This table gives lattice parameter a, maximum atomic spin moment and band gap for 7 crystals of space group R-3. Calculations done in the unnamed code at the rVV10 level. Mean atomic mass here is a formula value, not an output of the runs.

```
crystal    mean atomic mass (u)   a (Å)  max. spin moment of an atom (μB)  band gap (eV)
VCl3                      39.32  6.0144                              1.65          0.000
La2MgMnO6                 45.31  5.5746                              2.49          1.814
MnSbS3                    54.58  6.4384                              2.53          0.306
CrBr3                     72.93  6.3879                              2.77          1.398
FeBr3                     73.89  6.4801                              3.60          0.407
Au2ReCl6                  88.09  6.5194                              1.68          0.281
CrI3                     108.17  6.9380                              2.93          1.079
```

Crystals with a higher mean atomic mass mostly have a larger lattice parameter a too. Not without exceptions. Compare La2MgMnO6 and VCl3. La2MgMnO6 has the higher mean atomic mass, 45.31 u against 39.32 u. But its lattice parameter a is smaller, 5.5746 Å against 6.0144 Å. CrI3 has the largest lattice parameter a in the table, 6.9380 Å. La2MgMnO6 has the smallest, 5.5746 Å.